Band gap, density, formation energy and lattice parameter a of crystals of space group P3m1 that contain selenium, calculated values

The table lists the band gap, density, formation energy and lattice parameter a of 8 crystals of space group P3m1 that contain selenium, calculated with rev-vdW-DF2 in VASP.

```
crystal      band gap (eV)  density (g/cm³)  formation energy (eV/atom)  a (Å)
PdTeSe               0.000              7.8                       -0.32   3.93
MoSeS                0.000              6.1                       -0.62   3.23
WMo3Te7Se            0.454              8.1                       -0.25   3.51
Ga7InSe7S            0.631              4.9                       -0.56   3.80
CuGeSb2Se5           0.000              6.1                       -0.21   3.95
WMo3Te3Se5           0.459              7.8                       -0.46   3.39
Nb2W2Te3Se5          0.000              8.0                       -0.51   3.46
GeBi3SbSe7           0.163              6.9                       -0.34   4.12
```

The formation energy and the band gap show no clear relation in this set.

Calculations of this kind do not show whether all of these crystals can be made, and some exist only on paper.